### Table of defect formation energy and maximum shift of a host atom for carbon interstitials

We calculated the defect formation energy and maximum shift of a host atom of 10 carbon interstitials. The method was PET-OMAD-S. The program was UPET. The results are collected in the table below.

| crystal | crystal structure | defect | defect formation energy (eV) | max. shift of a host atom (Å) |
|---|---|---|---|---|
| NbC | I4/mmm | C interstitial, +1.6% biaxial strain in the (001) plane, cell of 33 atoms | 4.9 | 0.385 |
| HfTiCN | R-3m | C interstitial, cell of 33 atoms | 4.6 | 0.669 |
| ZrHf3N4 | Pmmm | C interstitial, cell of 33 atoms | 4.5 | 1.409 |
| Ta2O5 | Cmmm | C interstitial, cell of 29 atoms | 3.9 | 0.654 |
| Tl2Au | I4/mcm | C interstitial, cell of 25 atoms | 3.7 | 0.507 |
| Ti2SnC | P6_3/mmc | C interstitial, +1.6% biaxial strain in the (0001) plane, cell of 33 atoms | 2.2 | 0.648 |
| Mg3ZnN | Pm-3m | C interstitial, cell of 41 atoms | 1.9 | 0.131 |
| TiSi | Pnma | C interstitial, cell of 33 atoms | 1.3 | 0.183 |
| Hf4Al3 | P6/mmm | C interstitial, cell of 29 atoms | 1.0 | 0.361 |
| ZrTiH2 | Pmmm | C interstitial, cell of 33 atoms | −0.6 | 0.118 |

The defect formation energy is highest for the C interstitial in NbC. Its value is 4.9 eV. The defect formation energy is lowest for the C interstitial in ZrTiH2. Its value is −0.6 eV. There is a tendency in the table. Crystals with a higher defect formation energy generally show a larger maximum shift of a host atom. It holds for most crystals, but not necessarily for all. Not every crystal follows this trend. Compare the C interstitial in NbC with the C interstitial in Ta2O5. The C interstitial in NbC has the higher defect formation energy of the two, 4.9 eV against 3.9 eV. Yet its maximum shift of a host atom is smaller, 0.385 Å against 0.654 Å.